This table holds Debye temperature and elastic constant C11 for 17 crystals that contain oxygen, each obtained from MACE-MPA-0 calculations run in MACE.

\begin{tabular}{lrr}
\hline
crystal & elastic Debye temperature (K) & C11 (GPa) \\
\hline
Cu2O (Pn-3m) & 172 & 131 \\
Ba2O3 (I4\_1md) & 218 & 90 \\
GdLuO3 (P3m1) & 280 & 251 \\
Y3TiO6 (P-62m) & 325 & 107 \\
ZnIn2GeO6 (P-6m2) & 367 & 213 \\
TiPbSO2 (P4/mmm) & 395 & 246 \\
Ga2InBiO6 (P-3m1) & 410 & 214 \\
In2O3 (R-3c) & 421 & 260 \\
Sr2HfFeO6 (Fm-3m) & 430 & 168 \\
Ba2CaHf3O9 (P4/mmm) & 465 & 313 \\
KGdCo2O6 (P4/mmm) & 485 & 201 \\
Y2AlInO6 (R3) & 501 & 276 \\
MgHfAl2O6 (P-3m1) & 510 & 255 \\
Sc3InO6 (R3) & 583 & 282 \\
ScFeO3 (R32) & 588 & 285 \\
Mg4CdO5 (R-3m) & 660 & 273 \\
TiO2 (rutile) & 753 & 248 \\
\hline
\end{tabular}

The Debye temperature and the elastic constant C11 tend to increase together across the table. TiO2 and Ba2CaHf3O9 go against this: TiO2 has the higher Debye temperature (753 K against 465 K), yet its elastic constant C11 is lower, 248 GPa against 313 GPa. Of all entries, TiO2 reaches the highest Debye temperature (753 K), while Cu2O has the lowest (172 K).